Table of minimum direct gaps: crystals that contain indium

Values: minimum direct gaps of 8 crystals that contain indium, obtained from PBE+D2 calculations run in Quantum ESPRESSO. All structures had been relaxed with PBEsol first. Mean atomic mass comes from the formula, not from the calculations.

```
crystal            minimum direct gap (eV)  mean atomic mass (u)
In3AsP2 (Imm2)                        0.29                 80.22
AlInSbP (Pmm2)                        0.31                 73.63
AlIn5N6 (P31m)                        0.35                 57.09
Y2AlInN4 (P3m1)                       1.22                 46.96
ScInN2 (P4/mmm)                       0.99                 46.95
Al2GaInS6 (P-3m1)                     1.07                 43.09
InAlN2 (R3m)                          0.56                 42.45
Al2GaInO6 (Cm)                        2.93                 33.45
```

The mean atomic mass mostly falls as the minimum direct gap rises: a larger minimum direct gap tends to come with a lower mean atomic mass. The trend fails for Y2AlInN4 against InAlN2. With the larger minimum direct gap (1.22 eV against 0.56 eV), Y2AlInN4 has the higher mean atomic mass (46.96 u against 42.45 u).